A comparison of mean nearest-neighbour distance, effective electron mass and effective hole mass across crystals that contain indium

The following table lists 9 crystals that contain indium together with their mean nearest-neighbour distance, effective electron mass and effective hole mass, values that were obtained from mBEEF calculations carried out in VASP.

```
crystal    structure  mean nearest-neighbour distance (Å)  electron mass (mₑ)  hole mass (mₑ)
ScAlIn2N4       P2/m                               2.1898               0.171             0.5
InBN2          P-4m2                               1.7803               0.184             0.4
KInSe2          R-3m                               2.9280               0.190             0.6
LuScIn2N4       P2/m                               2.3063               0.220             0.4
YScIn2N4         R3m                               2.3265               0.439             0.4
LaInSe3         Pnma                               2.7648               0.617             0.5
InPF6            R-3                               1.7881               0.773             3.9
InAsF6           R-3                               1.9016               0.840             4.1
InSbF6           R-3                               2.0276               0.857             3.8
```

Of all the crystals listed, KInSe2 shows the largest mean nearest-neighbour distance (2.9280 Å), while the smallest mean nearest-neighbour distance belongs to InBN2 (1.7803 Å). For the crystals considered here, knowing the mean nearest-neighbour distance says little about the effective hole mass, as no consistent relation between them can be seen.